### Effective electron mass, volume per atom, formation energy and density computed for crystals that contain zinc

What follows are calculated effective electron mass, volume per atom, formation energy and density for 11 crystals that contain zinc. I did the calculations in Quantum ESPRESSO 7.5 at the PBE+D3(BJ) level.

| crystal | structure | electron mass (mₑ) | volume per atom (Å³) | formation energy (eV/atom) | density (g/cm³) |
|---|---|---|---|---|---|
| MgZnH4O4 | P2/m | 0.39 | 8.02 | -1.47 | 3.267 |
| ZnSiN2 | R-3m | 0.43 | 8.55 | -0.49 | 5.897 |
| ZnGeN2 | R-3m | 0.40 | 9.55 | 0.09 | 7.217 |
| ZnO | rock salt | 0.18 | 9.89 | -1.32 | 6.830 |
| ZnI2O6 | P3 | 0.81 | 14.29 | -0.70 | 5.361 |
| MgZnBrN | R3m | 0.16 | 14.82 | -0.70 | 5.144 |
| MgZnCl4 | C2/m | 0.47 | 21.79 | -1.62 | 2.940 |
| ZnCd3Cl8 | C2/m | 0.38 | 24.28 | -1.19 | 3.911 |
| ZnSnSe2 | R3m | 0.34 | 26.83 | -0.40 | 5.292 |
| ZnCdBr4 | C2/m | 0.26 | 27.06 | -1.04 | 5.088 |
| ZnPbTe2 | P6_3mc | 0.27 | 33.97 | -0.16 | 6.449 |

I get the highest density for ZnGeN2 (7.217 g/cm³) and the lowest density for MgZnCl4 (2.940 g/cm³). As far as I can see, density and formation energy tend to rise together here. ZnO and ZnSnSe2 don't fit the trend. Although ZnO has the higher density (6.830 g/cm³ versus 5.292 g/cm³), its formation energy is lower: -1.32 eV/atom against -0.40 eV/atom.